## Calculated elastic constant C13, Grüneisen parameter, Debye temperature and band gap of crystals that contain cadmium

For 7 crystals that contain cadmium, I calculated the elastic constant C13, Grüneisen parameter, Debye temperature and band gap with PBEsol as implemented in VASP. The results are collected in the following table.

<table>
<tr><th>crystal</th><th>structure</th><th>C13 (GPa)</th><th>Grüneisen parameter at 300 K</th><th>elastic Debye temperature (K)</th><th>band gap (eV)</th></tr>
<tr><td>CdSnF6</td><td>R-3</td><td>16.78</td><td>0.5</td><td>233.7</td><td>3.9</td></tr>
<tr><td>Cd3SnSe4</td><td>P4/mmm</td><td>38.18</td><td>2.3</td><td>239.3</td><td>0.0</td></tr>
<tr><td>KCdP</td><td>P4/nmm</td><td>18.24</td><td>1.3</td><td>249.0</td><td>0.6</td></tr>
<tr><td>SrCd2Si2</td><td>I4/mmm</td><td>48.56</td><td>1.8</td><td>267.3</td><td>0.0</td></tr>
<tr><td>Al2CdTe4</td><td>I-4</td><td>25.03</td><td>0.6</td><td>192.0</td><td>1.7</td></tr>
<tr><td>CdSnSe2</td><td>R-3m</td><td>49.76</td><td>2.3</td><td>220.4</td><td>0.0</td></tr>
<tr><td>Tl2CdTe4</td><td>I-4</td><td>19.89</td><td>0.6</td><td>136.0</td><td>0.0</td></tr>
</table>

As a rule, though with some exceptions, I find a larger Grüneisen parameter for crystals whose elastic constant C13 is higher. This does not hold for Al2CdTe4 and KCdP. Although the elastic constant C13 of Al2CdTe4 is higher (25.03 GPa compared with 18.24 GPa), its Grüneisen parameter of 0.6 is smaller than the 1.3 of KCdP.